For 9 crystals that contain oxygen, we calculated the density, mean nearest-neighbour distance and band gap with r2SCAN, using VASP. The results are collected in the following table. The mean atomic mass comes straight from the formula. It is not an output of the calculations.

```
crystal,structure,mean atomic mass (u),density (g/cm³),mean nearest-neighbour distance (Å),band gap (eV)
NbSnPb2O6,I4/m,72.2,8.793,2.1569,0.000
RuPbO3,I4/mcm,71.3,9.554,2.1131,0.000
HfO2,P6_222,70.2,4.785,1.9368,4.968
Ta2PdO6,P4_2/mnm,62.7,8.678,2.0022,0.000
Rb2TaNbO6,P4/mmm,54.1,6.736,2.1908,1.736
MgHfO3,R3m,50.2,6.052,1.9850,2.457
SrZr3O6,R32,45.7,5.731,2.1129,0.243
TiCo2SnO6,R3,38.0,5.847,1.9733,1.173
WSi2GeO8,Pmmm,36.7,6.649,1.8167,0.000
```

Now compare band gap and density. Crystals with a larger band gap mostly have a lower density. This is a tendency, not a strict rule. Here is a case that breaks the rule. Rb2TaNbO6 has a band gap of 1.736 eV, SrZr3O6 one of 0.243 eV. So the band gap is larger for Rb2TaNbO6. Its density is 6.736 g/cm³, though, and that is higher than 5.731 g/cm³ for SrZr3O6.